## Films that contain zinc and their band gap and electron affinity

Below are the band gap and electron affinity of 14 films that contain zinc. All values were calculated with PBE+D3 using SIESTA. All geometries come from an earlier relaxation with PBEsol.

```
crystal            crystal structure    film  band gap (eV)  electron affinity (eV)
ZnGeN2(11-20)                    R3m   9.5 Å           0.39                   4.822
ZnSnSb2(110)                   I-42d   4.4 Å           0.58                   4.116
ZnCdNCl(11-20)                   R3m   5.2 Å           1.02                   3.579
ZnHgO2(11-20)                   P3m1   6.7 Å           1.33                   4.590
MgZn2CdO4(11-20)                P3m1   8.3 Å           1.45                   4.088
MgZnO2(110)                   P4/mmm   6.4 Å           1.46                   2.980
ZnHgTeSe(11-20)                 P3m1   6.5 Å           1.71                   3.792
ZnSnO3(0001)                     R-3  18.7 Å           1.84                   4.898
ZnCd3Se2S2(11-20)                R3m   6.2 Å           2.00                   3.812
Zn2TeSe(11-20)                   R3m   8.3 Å           2.12                   3.237
Li2ZnGeO4(010)                  C2/m   5.8 Å           2.83                   3.413
MgZn3HgS5(11-20)                 R3m   3.9 Å           2.84                   3.160
Zn5Te4Se(100)                   Imm2   4.2 Å           2.86                   2.498
MgZn3SeS3(010)                    Cm   9.7 Å           2.90                   3.236
```

MgZn3SeS3(010) comes out on top for band gap with 2.90 eV, while ZnGeN2(11-20) sits at the bottom with 0.39 eV. Where the band gap is larger, the electron affinity is usually smaller.

A case that breaks the pattern is ZnSnO3(0001) next to ZnCdNCl(11-20). Its band gap is larger, 1.84 eV compared with 1.02 eV, and still its electron affinity is larger, 4.898 eV compared with 3.579 eV. The band gap barely separates MgZn2CdO4(11-20) from MgZnO2(110), at 1.45 eV and 1.46 eV, while the electron affinity does, at 4.088 eV and 2.980 eV. Averaged over the 3 crystals that contain sulfur, the band gap is 2.58 eV. The other crystals average 1.60 eV.